Listed are 14 point defects in crystals that contain hafnium with their density of states near the Fermi level, outward shift of the neighbours, defect formation energy and maximum shift of a host atom, all computed at the PBEsol level in the unnamed code.

```
crystal      crystal structure                                                                               defect  DOS within 0.4 eV of the Fermi level (states/eV per atom)  mean outward shift of neighbours (Å)  defect formation energy (eV)  max. shift of a host atom (Å)
ZrHf3                     Pmm2                                                  Hf-on-Zr antisite, cell of 32 atoms                                                      0.934                                -0.009                          0.00                           0.01
HfTi2CN2                I4/mmm                                                  Ti-on-Hf antisite, cell of 30 atoms                                                      0.340                                -0.043                         -0.31                           0.08
HfTi4N5                   R-3m                                                         Hf vacancy, cell of 39 atoms                                                      0.366                                 0.046                          2.61                           0.08
Zr2HfN3                     Cm                                            N vacancy (site 6 of 6), cell of 35 atoms                                                      0.280                                 0.037                          3.56                           0.09
HfTi3CN3                   R3m  N vacancy (site 3 of 3), +4.5% biaxial strain in the (0001) plane, cell of 31 atoms                                                      0.372                                 0.064                          2.98                           0.10
ZrHfC2                    R-3m                                                         Zr vacancy, cell of 27 atoms                                                      0.296                                 0.104                          9.55                           0.10
Hf3P2                     Pnma                                           Hf vacancy (site 1 of 3), cell of 39 atoms                                                      0.472                                -0.005                          3.08                           0.11
Zr3HfN4                   C2/m                                           Zr vacancy (site 1 of 3), cell of 31 atoms                                                      0.252                                 0.080                          3.09                           0.11
Hf2CN                     R-3m                                                         Hf vacancy, cell of 51 atoms                                                      0.192                                 0.096                          5.47                           0.11
Hf6Al2CN                  C2/m                            Al-on-Hf antisite (next to 1 C and 1 N), cell of 30 atoms                                                      0.534                                 0.016                          1.58                           0.13
HfMoN2                   P-6m2                                                          N vacancy, cell of 35 atoms                                                      0.454                                -0.003                          0.81                           0.14
Hf2TiVO8                  P2/m                                  O vacancy (next to 2 Hf and 1 Ti), cell of 23 atoms                                                      0.336                                 0.088                          5.69                           0.18
Hf2Ti5IrSi8                 Pm                                           Ti vacancy (site 1 of 5), cell of 31 atoms                                                      0.444                                -0.136                          2.14                           0.19
HfSi2                     Cmcm                                 Si vacancy (next to 6 Hf and 2 Si), cell of 29 atoms                                                      0.239                                -0.054                          0.05                           0.29
```

The largest outward shift of the neighbours belongs to the Zr vacancy in ZrHfC2 (0.104 Å), the smallest outward shift of the neighbours to the Ti vacancy in Hf2Ti5IrSi8 (-0.136 Å). Crystals with a larger outward shift of the neighbours mostly have a higher defect formation energy. The Hf-on-Zr antisite in ZrHf3 and the Ti vacancy in Hf2Ti5IrSi8 run against the tendency. The Hf-on-Zr antisite in ZrHf3 has the larger outward shift of the neighbours, -0.009 Å against -0.136 Å, yet the lower defect formation energy, 0.00 eV against 2.14 eV. The same reversal holds for the Hf vacancy in HfTi4N5 relative to the Hf vacancy in Hf3P2: a larger outward shift of the neighbours (0.046 Å against -0.005 Å) together with a lower defect formation energy (2.61 eV against 3.08 eV). The defects are neutral, and their energies refer to atoms exchanged with the pure elements.